## Calculated band gap and ionisation energy for sheets that contain tin

For 6 sheets that contain tin, the band gap and ionisation energy were calculated with WC. The calculations were done in GPAW 26.7.0. The table shows the results. A relaxation with PBE was done first. The calculations here use the resulting structures.

```
crystal  band gap (eV)  ionisation energy (eV)
ZrSnS4           0.238                     6.6
HfSnS4           0.266                     6.6
ZrSn3S8          0.783                     6.8
SnSeS            0.843                     6.1
PtSn3S8          1.533                     6.5
SnO              2.957                     5.4
```

Of all crystals in the table, ZrSn3S8 has the highest ionisation energy, at 6.8 eV. SnO has the lowest ionisation energy, at 5.4 eV. When the ionisation energy is higher, the band gap is usually smaller. Comparing ZrSn3S8 and ZrSnS4 shows an exception. The ionisation energy is higher for ZrSn3S8 (6.8 eV) than for ZrSnS4 (6.6 eV). The band gap, however, is larger for ZrSn3S8 (0.783 eV) than for ZrSnS4 (0.238 eV).